The table lists the Fermi velocity and maximum atomic spin moment of 11 crystals of two elements, calculated with PBE in FLEUR.

| crystal | mean Fermi velocity (×10⁵ m/s) | max. spin moment of an atom (μB) |
|---|---|---|
| NiMo (P4/mmm) | 3.899 | 0.2 |
| AgRu (R-3m) | 3.817 | 0.7 |
| CrH2 (fluorite) | 3.321 | 0.8 |
| MnW (Cmmm) | 4.555 | 1.6 |
| Co3Ir (R-3m) | 2.880 | 1.8 |
| CoAg (R-3m) | 3.577 | 1.9 |
| ErS (rock salt) | 0.310 | 2.3 |
| ErSb (rock salt) | 0.422 | 2.5 |
| FeRu (Cmmm) | 3.615 | 2.7 |
| DyBi (NiAs type) | 0.227 | 4.7 |
| DyBi (rock salt) | 0.282 | 4.7 |

Across the table, the maximum atomic spin moment largely falls as the Fermi velocity rises. FeRu has a higher Fermi velocity than Co3Ir, 3.615 ×10⁵ m/s against 2.880 ×10⁵ m/s, but a larger maximum atomic spin moment, 2.7 μB against 1.8 μB. This runs against the trend. MnW versus AgRu is a further counterexample: the Fermi velocity is higher for MnW (4.555 ×10⁵ m/s against 3.817 ×10⁵ m/s), whereas the maximum atomic spin moment is larger for MnW (1.6 μB against 0.7 μB).